Comparison of defect formation energy, gap between filled and empty levels, maximum shift of a host atom and outward shift of the neighbours across point defects in crystals that contain lead

Listed below are 9 point defects in crystals that contain lead with their defect formation energy, gap between filled and empty levels, maximum shift of a host atom and outward shift of the neighbours. All values were computed with PBEsol using VASP.

```
crystal	crystal structure	defect	defect formation energy (eV)	gap between filled and empty levels (eV)	max. shift of a host atom (Å)	mean outward shift of neighbours (Å)
Ti2SnPb3O9	P4mm	Sn-on-Pb antisite (8-fold site), cell of 30 atoms	0.15	0.96	0.04	-0.020
SnPbTe2	R-3m	Pb-on-Te antisite, cell of 28 atoms	1.74	0.00	0.08	-0.043
SnPb3Se4	Pm-3m	Pb vacancy, cell of 31 atoms	2.04	0.00	0.08	-0.001
Pb6SeS5	P-3m1	S vacancy (site 3 of 3), cell of 35 atoms	2.04	0.14	0.08	-0.068
Hf4Ni4Si3Pb	P-43m	Hf vacancy (site 1 of 2), cell of 23 atoms	5.18	0.00	0.17	-0.165
Cs2CdPbF6	Fm-3m	Cd vacancy, cell of 39 atoms	4.74	0.00	0.21	0.179
Pb2TeSe	Cm	Pb vacancy (site 6 of 6), cell of 23 atoms	2.06	0.00	0.28	-0.001
PbS	rock salt	S-on-Pb antisite, cell of 32 atoms	1.76	0.00	0.30	0.019
ZrTiPb2O6	Pmm2	O vacancy (next to 1 Zr), cell of 29 atoms	5.02	0.50	0.65	0.317
```

At the two ends of the range in outward shift of the neighbours stand the O vacancy in ZrTiPb2O6, with 0.317 Å, and the Hf vacancy in Hf4Ni4Si3Pb, with -0.165 Å. Crystals with a larger outward shift of the neighbours tend to have a larger maximum shift of a host atom as well. The Sn-on-Pb antisite in Ti2SnPb3O9 and the Hf vacancy in Hf4Ni4Si3Pb depart from this. The Sn-on-Pb antisite in Ti2SnPb3O9 has the larger outward shift of the neighbours (-0.020 Å against -0.165 Å), yet its maximum shift of a host atom is smaller (0.04 Å against 0.17 Å).

The defects are neutral. Their energies refer to atoms exchanged with the pure elements.